Calculated with PBEsol in VASP: volumes per atom for 8 crystals of space group P4/mmm that contain yttrium. Mean atomic mass is taken from the formula alone.

```
crystal  volume per atom (Å³)  mean atomic mass (u)
LaYH6                    9.66                 29.23
YBeCl5                  18.56                 39.31
LaYF6                   11.16                 42.73
YCuCl4                  21.48                 49.04
Y2AsN                   19.36                 66.69
KYSe2                   26.47                 71.49
Y2HgSe4                 24.31                 99.18
YbY                     30.57                130.98
```

On the whole, mean atomic mass follows volume per atom: the larger the volume per atom, the higher the mean atomic mass, with exceptions. Compare YBeCl5 and LaYF6. YBeCl5 has a larger volume per atom (18.56 Å³ vs 11.16 Å³), but its mean atomic mass is lower: 39.31 u vs 42.73 u. The volume per atom of YbY, 30.57 Å³, is the largest in the table. That of LaYH6, 9.66 Å³, is the smallest.